The table below gives the effective hole mass and mean nearest-neighbour distance of 8 crystals of four elements, all calculated with PBEsol in Quantum ESPRESSO. Calculations of this kind do not show whether all of these crystals can be made, and some exist only on paper.

\begin{tabular}{lrrr}
\hline
crystal & structure & hole mass (mₑ) & mean nearest-neighbour distance (Å) \\
\hline
Zn3Hg2SeS4 & Imm2 & 0.165 & 2.38 \\
BaSrZr2O6 & Amm2 & 1.301 & 2.20 \\
LaB2BrO4 & P-1 & 1.530 & 1.68 \\
SrLi4Se2Cl2 & P4/mmm & 1.050 & 2.56 \\
NaCdBO3 & C2/c & 1.495 & 1.73 \\
SiGe3Sn2N8 & C2/m & 0.711 & 1.95 \\
Sc3Al3B2N8 & Pm & 1.395 & 1.78 \\
V2GaBiO8 & P-1 & 1.567 & 1.81 \\
\hline
\end{tabular}

The effective hole mass is largest for V2GaBiO8 and smallest for Zn3Hg2SeS4, the two values being 1.567 mₑ and 0.165 mₑ. As a rule, though not without exceptions, the crystals whose effective hole mass is larger have the smaller mean nearest-neighbour distance. Compared with NaCdBO3, V2GaBiO8 has the larger effective hole mass (1.567 mₑ against 1.495 mₑ) and yet the larger mean nearest-neighbour distance (1.81 Å against 1.73 Å). Averaged over the 4 crystals that contain oxygen, the effective hole mass is 1.473 mₑ. The remaining crystals average 0.830 mₑ.